The following table covers 13 point defects in crystals that contain zinc and gives their maximum gap near the Fermi level and change in volume per atom as calculated with PBE in GPAW 26.7.0.

```
crystal     crystal structure                                                             defect  max. gap near the Fermi level (eV)  change in volume (%)
Na2ZnSe2                 Ibam                                                            12.5% N                                1.07                 −4.35
ZnSiN2                    R3m                                                            14.3% B                                1.04                 −3.17
ZnCd5Se5S                  Pm                                                             20% Al                                0.53                 −1.15
ZnHgS2                     Cm                                                           16.7% Al                                0.74                 −1.13
ZnSe                 wurtzite                   5.56% Al, +2% biaxial strain in the (0001) plane                                1.07                 −0.11
ZnS               zinc blende                                                            12.5% P                                1.68                  0.22
ZnGa2Se4                  I-4                      10% Ge, +3% biaxial strain in the (001) plane                                0.86                  0.52
MgZn3Te4                 Amm2                   25% Sb, −0.75% biaxial strain in the (001) plane                                0.54                  1.02
Cu2ZnSnSe4              I-42m                                         Ag-doped, cell of 32 atoms                                0.46                  1.57
Zn2Cd2SeS3                 Pm                                                             25% In                                0.72                  1.84
ZnCdSe2                  P3m1                                          I-doped, cell of 36 atoms                                0.62                  2.66
ZnCd3S4                 P-43m                                         Br-doped, cell of 32 atoms                                1.14                  2.85
MgZnO2                 P4/mmm  Bi-doped, +3% biaxial strain in the (001) plane, cell of 32 atoms                                1.09                  4.38
```

At 4.38 %, the change in volume per atom of Bi-doped MgZnO2 is the largest in the set. Na2ZnSe2 with 12.5% N has the smallest, −4.35 %. The change in volume per atom gives no useful indication of the maximum gap near the Fermi level here.